**Crystals that contain manganese and their calculated density, Debye temperature and mean nearest-neighbour distance**

Using MEAM in LAMMPS, we obtain the density, Debye temperature and mean nearest-neighbour distance of 12 crystals that contain manganese. The table below lists the results.

| crystal | density (g/cm³) | elastic Debye temperature (K) | mean nearest-neighbour distance (Å) |
|---|---|---|---|
| Mn2FeCo3Ni6 (Pmm2) | 8.5 | 449.43 | 2.5099 |
| MnFeNi6 (P4/mmm) | 8.5 | 458.34 | 2.5082 |
| MnFeCo2Ni4 (C2/m) | 8.5 | 456.60 | 2.5115 |
| MnNi3 (Cu3Au type) | 8.5 | 430.38 | 2.5180 |
| Mn2FeCo5 (I4/mmm) | 8.4 | 349.97 | 2.4521 |
| Mn2FeCo2Ni7 (Pm) | 8.5 | 448.63 | 2.4998 |
| MnFeCo6 (Fm-3m) | 8.6 | 453.38 | 2.5151 |
| Mn5Fe4Co6Ni (Fmmm) | 8.2 | 409.25 | 2.5179 |
| MnFe2Ni5 (C222) | 8.4 | 437.55 | 2.4999 |
| MnFeCo2Ni4 (Pmm2) | 8.5 | 456.73 | 2.4987 |
| MnFeNi2 (C2/m) | 8.2 | 416.60 | 2.5265 |
| MnCoNi6 (Pmm2) | 8.7 | 460.75 | 2.4828 |

The Debye temperature is highest for MnCoNi6, at 460.75 K, and lowest for Mn2FeCo5, at 349.97 K. Crystals with a higher density tend to have a higher Debye temperature as well, though the relation is not strict. Compared with MnFeNi6, MnFeCo6 has a higher density, 8.6 g/cm³ against 8.5 g/cm³, but a Debye temperature that is lower, 453.38 K against 458.34 K.